Calculated volume per atom, effective electron mass and shear modulus for crystals of three elements

Here are 12 crystals of three elements. The volume per atom, effective electron mass and shear modulus in each row come from LDA calculations run in the unnamed code.

| crystal | structure | volume per atom (Å³) | electron mass (mₑ) | shear modulus (GPa) |
|---|---|---|---|---|
| ScAlO3 | R-3 | 9.72 | 2.50 | 105.38 |
| LaScO3 | C2/m | 13.85 | 1.34 | 44.33 |
| La2I3Br3 | Amm2 | 32.11 | 1.08 | 14.43 |
| Li8GeO6 | P6_3cm | 8.80 | 0.64 | 57.88 |
| B4P3N | Cm | 9.90 | 0.58 | 168.89 |
| MgIn2O4 | spinel | 12.41 | 0.26 | 62.51 |
| BaSeS | Cc | 29.10 | 0.25 | 12.98 |
| Zn6SnO8 | Fm-3m | 10.24 | 0.22 | 65.16 |
| SrSeS | Cc | 25.36 | 0.20 | 20.21 |
| ZnIn2O4 | spinel | 12.27 | 0.19 | 64.17 |
| Ba2Se3S | Pc | 29.88 | 0.19 | 12.92 |
| MgGeN2 | R3m | 11.62 | 0.14 | 74.49 |

Crystals with a larger volume per atom mostly have a lower shear modulus. Li8GeO6 and MgGeN2 are one counterexample. The volume per atom of MgGeN2 (11.62 Å³) is larger than that of Li8GeO6 (8.80 Å³), but the shear modulus of MgGeN2 (74.49 GPa) is higher than that of Li8GeO6 (57.88 GPa). Mean shear modulus: 15.37 GPa for the 3 crystals that contain selenium, 73.03 GPa for all others. The shear modulus ranges from 12.92 GPa for Ba2Se3S up to 168.89 GPa for B4P3N.